Crystals of space group I4/mmm: density and Fermi velocity

Calculated density and Fermi velocity for 7 crystals of space group I4/mmm follow. Method: OFR2, program: VASP. The mass column is derived from the formula alone.

| crystal | density (g/cm³) | mean atomic mass (u) | mean Fermi velocity (×10⁵ m/s) |
|---|---|---|---|
| V2Sn | 7.897 | 73.53 | 3.232 |
| TaNi3 | 12.425 | 89.26 | 4.372 |
| HgO | 12.570 | 108.29 | 3.127 |
| VNi3 | 8.743 | 56.76 | 2.789 |
| Cu3Ge | 8.949 | 65.82 | 8.544 |
| Cu3Sn | 9.293 | 77.34 | 9.880 |
| NbNi3 | 9.354 | 67.25 | 4.033 |

Of all entries, HgO shows the highest density (12.570 g/cm³) and V2Sn the lowest (7.897 g/cm³). A higher mean atomic mass generally goes with a higher density, though not in every case.

The tendency does not hold for V2Sn and Cu3Ge. Despite a higher mean atomic mass (73.53 u against 65.82 u), V2Sn has a lower density, 7.897 g/cm³ against 8.949 g/cm³. Density is mean atomic mass divided by volume per atom. The atoms of V2Sn are heavier than those of Cu3Ge, but they also occupy more space, 15.46 Å³ against 12.21 Å³. The larger volume per atom makes V2Sn the less dense of the two. Replacing one element by the next heavier one in its group raises density each time: VNi3 8.743 g/cm³, NbNi3 9.354 g/cm³, TaNi3 12.425 g/cm³.